Calculations with AM05 in SIESTA gave the mean nearest-neighbour distance and minimum direct gap of 9 single layers that contain sulfur, which are collected in the table below.

\begin{tabular}{lrr}
\hline
crystal & mean nearest-neighbour distance (Å) & minimum direct gap (eV) \\
\hline
CdSnSeS & 2.588 & 0.82 \\
Ga2SeS & 2.416 & 2.43 \\
NbSI2 & 2.511 & 0.49 \\
PbS & 2.697 & 1.65 \\
SnPbSeS & 2.706 & 0.98 \\
In2SeS & 2.606 & 1.80 \\
Pb2SeS & 2.760 & 1.44 \\
GeS & 2.403 & 1.44 \\
Sn2SeS & 2.661 & 1.14 \\
\hline
\end{tabular}

The minimum direct gap and the mean nearest-neighbour distance did not appear to be related in any clear way for these crystals. The mean nearest-neighbour distance ranged from 2.403 Å for GeS to 2.760 Å for Pb2SeS.